The following table presents calculated values of the elastic constant C13 and elastic constant C33 for 20 crystals of space group I-4m2 that contain nitrogen. The calculations were performed in UPET with PET-MAD-S 1.6. The mean atomic mass listed in the table is not a result of the calculations but follows directly from the chemical formula.

```
crystal	C13 (GPa)	mean atomic mass (u)	C33 (GPa)
Au4IN	85	154.80	138.3
Au4BrN	80	146.97	128.8
AlIn2Sb2N	52	85.69	87.5
Ga2InSb2N	56	85.30	86.4
Zr2Hf2CN2	82	82.78	394.4
GaIn2As2N	60	77.20	107.6
AlGa2Sb2N	56	70.66	100.3
Nb4CN2	136	58.81	403.5
GaIn2N3	126	56.90	210.2
AlGa2As2N	65	55.05	141.4
ZrHfTi2N4	90	52.68	521.7
HfBN2Cl	101	50.55	333.2
Ga5AsN4	116	47.96	214.5
AlGa2N3	151	34.74	285.1
Ga2InB2N5	166	34.59	439.5
Ti4CN2	100	33.07	418.9
TiBN2Cl	92	24.43	317.9
CaMgHN	31	19.85	111.1
B3PN2	200	15.24	559.3
AlB2N3	164	15.10	606.8
```

Of the crystals in the table, B3PN2 has the highest elastic constant C13 (200 GPa) and CaMgHN the lowest (31 GPa). Crystals with a higher elastic constant C33 tend to have a higher elastic constant C13 as well, although the relation is not strict.

The tendency does not hold for ZrHfTi2N4 and AlGa2N3. The elastic constant C33 is 521.7 GPa for ZrHfTi2N4 and 285.1 GPa for AlGa2N3, but the elastic constant C13 of ZrHfTi2N4, 90 GPa, is lower than the 151 GPa of AlGa2N3. A further exception is found for Zr2Hf2CN2 and GaIn2N3. Although Zr2Hf2CN2 has the higher elastic constant C33 (394.4 GPa against 210.2 GPa), its elastic constant C13 of 82 GPa is lower than that of GaIn2N3, which is 126 GPa. Separating the 5 crystals that contain boron from the remainder gives mean values of the elastic constant C13 of 145 GPa and 86 GPa, respectively.